Calculations with UPET at the PET-MAD-S 1.6 level have now been completed for 15 films with (10-10) faces, and the table gives their surface energy and mean nearest-neighbour distance.

| crystal | crystal structure | film | surface energy (J/m²) | mean nearest-neighbour distance (Å) |
|---|---|---|---|---|
| Mg2Pb(10-10) | CdI2 type | 5.9 Å | 0.5 | 2.938 |
| AlAs(10-10) | wurtzite | 13.9 Å | 0.8 | 2.425 |
| WN(10-10) | NiAs type | 4.9 Å | 0.8 | 2.100 |
| Pd2As(10-10) | P-62m | 5.8 Å | 1.0 | 2.490 |
| RhPb(10-10) | P6/mmm | 16.4 Å | 1.1 | 2.757 |
| Al3Pt2(10-10) | P-3m1 | 14.6 Å | 2.0 | 2.486 |
| ZrAlN2(10-10) | P-3m1 | 7.8 Å | 2.1 | 2.057 |
| ZrV2N3(10-10) | P-3m1 | 7.8 Å | 2.2 | 1.959 |
| W2MoN3(10-10) | P-62m | 8.6 Å | 2.2 | 2.113 |
| NbN(10-10) | NiAs type | 10.3 Å | 2.3 | 2.168 |
| HfN(10-10) | NiAs type | 5.4 Å | 2.4 | 2.164 |
| MnCu(10-10) | R-3m | 4.9 Å | 2.4 | 2.303 |
| Zr2CN(10-10) | P-3m1 | 8.4 Å | 2.6 | 2.259 |
| NbW2(10-10) | CdI2 type | 7.8 Å | 3.4 | 2.592 |
| TaW2(10-10) | P-3m1 | 7.9 Å | 3.6 | 2.596 |

As far as this table goes, knowing the surface energy says little about the mean nearest-neighbour distance. At 2.938 Å, the mean nearest-neighbour distance of Mg2Pb(10-10) is the largest in the set, while ZrV2N3(10-10) comes lowest with 1.959 Å.